### Calculated maximum gap near the Fermi level and defect formation energy for point defects in crystals that contain sulfur

Below you'll find 18 point defects in crystals that contain sulfur with their maximum gap near the Fermi level and defect formation energy. These are calculated values. The method was PBE+D3(BJ), run in VASP.

| crystal | crystal structure | defect | max. gap near the Fermi level (eV) | defect formation energy (eV) |
|---|---|---|---|---|
| HfSnSe3S | P3m1 | Se-on-Sn antisite, cell of 24 atoms | 0.25 | 1.78 |
| HfSeS | P2/m | Hf interstitial, cell of 25 atoms | 0.29 | -1.00 |
| Mo2SeS3 | Pmm2 | S vacancy (site 2 of 3), cell of 23 atoms | 0.30 | 3.26 |
| W2Mo2SeS7 | Pm | S-on-Mo antisite (next to 6 S), cell of 24 atoms | 0.34 | 5.83 |
| Zr2SeS3 | P3m1 | Se-on-S antisite (site 1 of 3), cell of 24 atoms | 0.35 | 0.53 |
| Ga7InSe7S | P3m1 | Se vacancy (site 1 of 7), cell of 47 atoms | 0.43 | 2.87 |
| W2Se3S | P3m1 | S vacancy, cell of 23 atoms | 0.46 | 3.79 |
| ZrSnS4 | P3m1 | S vacancy (site 1 of 4), cell of 23 atoms | 0.46 | 1.84 |
| HfSn3SeS7 | P3m1 | S vacancy (site 1 of 7), cell of 35 atoms | 0.50 | 3.98 |
| BiSbS3 | P2_1/m | S-on-Sb antisite, cell of 30 atoms | 0.56 | 1.44 |
| W3MoSe7S | P3m1 | Se vacancy (site 7 of 7), cell of 35 atoms | 0.61 | 3.06 |
| WSeS | C2/m | Se interstitial, cell of 25 atoms | 0.62 | 3.00 |
| Mo4Te3SeS4 | Pm | Se-on-Te antisite (site 3 of 3), cell of 24 atoms | 0.65 | -0.62 |
| Sn2SeS3 | P3m1 | S-on-Sn antisite (site 2 of 4), cell of 36 atoms | 0.76 | 2.22 |
| PtSnS4 | P2/m | S vacancy (next to 1 Pt and 2 Sn), cell of 23 atoms | 0.86 | 1.83 |
| GaS | R-3m | S vacancy, cell of 27 atoms | 0.88 | 3.12 |
| Ga2SeS | P3m1 | Se-on-S antisite (site 2 of 4), cell of 48 atoms | 1.01 | 0.28 |
| Sb4S4I3Br | Pm | S vacancy (site 3 of 4), cell of 23 atoms | 1.42 | 1.64 |

The S vacancy in Sb4S4I3Br has the largest maximum gap near the Fermi level in the table, at 1.42 eV. The Se-on-Sn antisite in HfSnSe3S has the smallest, at 0.25 eV. Knowing the maximum gap near the Fermi level of a crystal here tells you little about its defect formation energy. Averaged over the 13 crystals that contain selenium, the maximum gap near the Fermi level is 0.51 eV. For the rest it is 0.84 eV. The defects carry no charge. Their energies count atoms as exchanged with the pure elements.